Longitudinal speed of sound, formation energy and volume per atom of crystals that contain bismuth from calculation

The table below lists the longitudinal speed of sound, formation energy and volume per atom of 10 crystals that contain bismuth. I calculated all values with SevenNet-l3i5 in SevenNet.

```
crystal    structure  longitudinal speed of sound (km/s)  formation energy (eV/atom)  volume per atom (Å³)
Rb2Pb3Bi        R-3m                                 2.2                     -0.2307                  38.2
BiSbTe3           Cc                                 1.8                     -0.0863                  35.6
Sr6GaBiO2     P4/mmm                                 3.2                     -1.4416                  28.0
FeRu2Bi      Heusler                                 3.7                      0.3372                  16.0
Sr2BiSbO6       C2/m                                 5.2                     -2.0514                  15.3
Ca2BiSbO6       C2/m                                 5.7                     -2.0413                  14.4
K2TaBiO6       Fm-3m                                 6.0                     -1.8707                  14.1
MgBiSbO6      P4_2nm                                 5.8                     -1.4947                  12.5
Li2NbBiO6         R3                                 4.1                     -1.7966                  12.4
Li6BiAsO8         P2                                 5.5                     -1.6554                   9.8
```

On the whole, the longitudinal speed of sound is lower where the volume per atom is larger, though not in every case. Ca2BiSbO6 and Li2NbBiO6 go against this: with 14.4 Å³ against 12.4 Å³, Ca2BiSbO6 has the larger volume per atom, while its longitudinal speed of sound (5.7 km/s) is higher than that of Li2NbBiO6 (4.1 km/s).

A further exception is K2TaBiO6. Its volume per atom is larger than that of Li6BiAsO8 (14.1 Å³ against 9.8 Å³), yet its longitudinal speed of sound is higher (6.0 km/s against 5.5 km/s). Compare MgBiSbO6 with Li2NbBiO6. With 12.5 Å³ and 12.4 Å³, the two are almost alike in volume per atom, yet the longitudinal speed of sound is 5.8 km/s for MgBiSbO6 and 4.1 km/s for Li2NbBiO6.